The Poisson's ratio and longitudinal speed of sound of 14 crystals of three elements are shown below. They were computed with SevenNet at the SevenNet-l3i5 level. The mean atomic mass is not a calculated result. It follows from the chemical formula.

| crystal | Poisson's ratio | longitudinal speed of sound (km/s) | mean atomic mass (u) |
|---|---|---|---|
| NiPtSi (P6_3/mmc) | 0.398 | 4.99 | 94.0 |
| ZrHfO4 (C2/m) | 0.392 | 6.08 | 55.6 |
| ZrNiP (P-62m) | 0.378 | 5.87 | 60.3 |
| ZrSiC2 (R3m) | 0.348 | 7.15 | 35.8 |
| TaSiC2 (P3m1) | 0.346 | 6.07 | 58.3 |
| HfTaSi (Ima2) | 0.330 | 4.51 | 129.2 |
| Co3Ni3Pt2 (P4mm) | 0.329 | 5.34 | 92.9 |
| CoNiCu (Imm2) | 0.329 | 6.04 | 60.4 |
| LaLuF6 (P2/m) | 0.327 | 4.68 | 53.5 |
| FeNi2Pt (Pmm2) | 0.325 | 4.77 | 92.1 |
| AlBP2 (P-4m2) | 0.315 | 8.83 | 24.9 |
| Mn5CoPt2 (I4/mmm) | 0.308 | 4.71 | 90.5 |
| Al3As3N8 (Pm) | 0.299 | 7.83 | 29.8 |
| Ga2InSb3 (Cmc2_1) | 0.291 | 3.17 | 103.3 |

The longitudinal speed of sound ranges from 3.17 km/s for Ga2InSb3 to 8.83 km/s for AlBP2. Crystals with a higher mean atomic mass mostly have a lower longitudinal speed of sound. The tendency does not hold for Co3Ni3Pt2 and LaLuF6. The mean atomic mass of Co3Ni3Pt2 is higher: 92.9 u against 53.5 u. But its longitudinal speed of sound is higher: 5.34 km/s against 4.68 km/s.